# A table of computed density, maximum zone-centre phonon frequency without LO shift and density of states near the Fermi level for crystals that contain rhodium

We report the density, maximum zone-centre phonon frequency without LO shift and density of states near the Fermi level of 6 crystals that contain rhodium. All values were computed with optB88-vdW in CP2K 2026.2.

| crystal | structure | density (g/cm³) | max. phonon at Γ, no LO shift (cm⁻¹) | DOS within 0.2 eV of the Fermi level (states/eV per atom) |
|---|---|---|---|---|
| YRh | CsCl type | 7.9 | 138.96 | 0.544 |
| InRh | CsCl type | 10.5 | 159.43 | 0.674 |
| GaRh | CsCl type | 10.1 | 171.26 | 0.423 |
| Hf2Rh | I4/mcm | 13.0 | 217.79 | 1.250 |
| AlRh | CsCl type | 7.9 | 260.10 | 0.310 |
| LiRh2As | Heusler | 9.0 | 409.05 | 0.632 |

Crystals with a higher density of states near the Fermi level tend to have a higher density. The trend is not strict. YRh and GaRh run against this trend. YRh has the higher density of states near the Fermi level (0.544 states/eV per atom against 0.423 states/eV per atom). Yet its density is lower (7.9 g/cm³ against 10.1 g/cm³). The density increases monotonically in AlRh 7.9 g/cm³, GaRh 10.1 g/cm³, InRh 10.5 g/cm³, where one element goes down its group.